## Computed densities for crystals that contain cobalt

We calculated the densities of 12 crystals that contain cobalt with SevenNet-l3i5 as implemented in SevenNet 0.13.0, and the table that follows reports the values obtained. No calculation was needed for the mean atomic mass, which is obtained directly from the chemical formula.

\begin{tabular}{lrrr}
\hline
crystal & structure & mean atomic mass (u) & density (g/cm³) \\
\hline
Al7Co4Pt & Pmmm & 51.64 & 5.69 \\
CoNiSi2Ge2 & R-3m & 53.18 & 6.36 \\
Co2Ni2WSi7 & R3m & 51.31 & 6.36 \\
MnCoSe & half-Heusler & 64.28 & 7.18 \\
CoNiSn8 & C222 & 106.73 & 7.71 \\
Nb6CoCu & Pm-3 & 84.99 & 8.41 \\
CoCu3 & Pmmm & 62.39 & 8.93 \\
CoPdGe & P-62m & 79.33 & 9.58 \\
Co3Pd & P-6m2 & 70.80 & 9.60 \\
Co2RhRu & P3m1 & 80.46 & 10.48 \\
Co3PdPt2 & P4/mmm & 112.23 & 13.76 \\
CoNiPtW & Pmmm & 124.14 & 15.63 \\
\hline
\end{tabular}

A general tendency emerges from the data, in that a higher density is usually found in crystals with a higher mean atomic mass. One pair that departs from this trend is CoNiSn8 and Co3Pd. Although the mean atomic mass of CoNiSn8 is higher (106.73 u compared with 70.80 u), its density of 7.71 g/cm³ is lower than the 9.60 g/cm³ found for Co3Pd. Even with its heavier atoms, CoNiSn8 ends up less dense than Co3Pd. The volume per atom of CoNiSn8 is 22.980 Å³, compared with 12.241 Å³ for Co3Pd, and as density equals mean atomic mass divided by volume per atom, this explains the difference. Another exception is found when Nb6CoCu is compared with CoPdGe. With 84.99 u against 79.33 u, Nb6CoCu has the higher mean atomic mass of the two, yet its density is lower, namely 8.41 g/cm³ as opposed to 9.58 g/cm³ for CoPdGe. The comparison of Nb6CoCu and CoPdGe shows that heavier atoms do not by themselves mean a higher density. The atoms of Nb6CoCu take up more room, 16.787 Å³ against 13.757 Å³ per atom, and since density is mean atomic mass over volume per atom, this makes Nb6CoCu the less dense crystal. The 3 crystals that contain platinum have a mean density of 11.69 g/cm³, while the remaining crystals average 8.29 g/cm³.